The table lists the formation energy, density and mean nearest-neighbour distance of 10 crystals that contain tantalum, calculated with SevenNet-0 in SevenNet 0.13.0. The column of mean atomic mass is derived from the formula alone.

| crystal | mean atomic mass (u) | formation energy (eV/atom) | density (g/cm³) | mean nearest-neighbour distance (Å) |
|---|---|---|---|---|
| Li2TaPO6 (R-3) | 32.2 | -2.327 | 5.9 | 1.80 |
| TaAlO4 (P-42_1m) | 45.3 | -2.856 | 6.8 | 1.90 |
| Li2TaNbP2Cl2 (P-6m2) | 52.6 | -0.824 | 5.4 | 2.52 |
| TaNbAg2O6 (R-3) | 58.6 | -1.905 | 7.7 | 2.10 |
| TaNb3N4 (P-6m2) | 64.5 | -1.014 | 9.8 | 2.21 |
| Ti3Ta3Si2C4 (P3m1) | 65.9 | -0.785 | 8.7 | 2.24 |
| TaNb2Ru3 (P4/mmm) | 111.7 | -0.252 | 11.4 | 2.72 |
| Ta2SeC (P-6m2) | 113.2 | -0.477 | 12.6 | 2.40 |
| Ta3AlRu8 (R3m) | 114.9 | -0.104 | 12.3 | 2.67 |
| Ta2CuRh (I4/mmm) | 132.1 | -0.107 | 14.1 | 2.80 |

The highest formation energy belongs to Ta3AlRu8 (-0.104 eV/atom), the lowest to TaAlO4 (-2.856 eV/atom). In most cases, the mean atomic mass is higher where the formation energy is higher.

Compared with TaAlO4, Li2TaPO6 has a higher formation energy, -2.327 eV/atom against -2.856 eV/atom, and nevertheless a lower mean atomic mass, 32.2 u against 45.3 u. A mean formation energy of -2.363 eV/atom is found for the 3 crystals that contain oxygen, against -0.509 eV/atom for all others.